Density of states near the Fermi level, degree of spin polarisation near the Fermi level and maximum atomic spin moment for crystals that contain cobalt

For 14 crystals that contain cobalt, the table shows density of states near the Fermi level, degree of spin polarisation near the Fermi level and maximum atomic spin moment. These are results of RPBE calculations run in SIESTA. Before these calculations, each structure was relaxed using PBEsol.

| crystal | structure | DOS within 0.2 eV of the Fermi level (states/eV per atom) | degree of spin polarisation (%) | max. spin moment of an atom (μB) |
|---|---|---|---|---|
| Co2RhIr | R-3m | 1.4 | 16.8 | 1.66 |
| CoNiRu2 | P2/m | 1.2 | 10.8 | 1.23 |
| CoNiPd | P3m1 | 1.2 | 72.7 | 1.85 |
| MnAlFeCo | F-43m | 1.0 | 96.4 | 2.51 |
| MnFe3Co2Pt2 | Pmmm | 0.9 | 35.8 | 3.16 |
| Co6WMo | P-6m2 | 0.8 | 5.8 | 0.31 |
| Fe2Co3Ni3 | P4mm | 0.7 | 58.4 | 2.69 |
| LaCoCuGe2 | I-4m2 | 0.7 | 41.9 | 0.93 |
| Co3PtSiS2 | R-3m | 0.7 | 4.7 | 0.76 |
| LaCoAgGe2 | I-4m2 | 0.7 | 44.9 | 1.25 |
| Fe2Co | Fmmm | 0.6 | 35.7 | 2.49 |
| LaCoAuGe2 | I-4m2 | 0.5 | 33.5 | 1.33 |
| Ba2Co2S2OF2 | I4/mmm | 0.4 | 49.5 | 2.36 |
| Ba2CoHgO4 | P4/mmm | 0.3 | 55.5 | 1.69 |

The degree of spin polarisation near the Fermi level and the density of states near the Fermi level show no obvious connection here. Among the crystals, the 3 that contain nickel average 1.0 states/eV per atom in density of states near the Fermi level. The others average 0.7 states/eV per atom.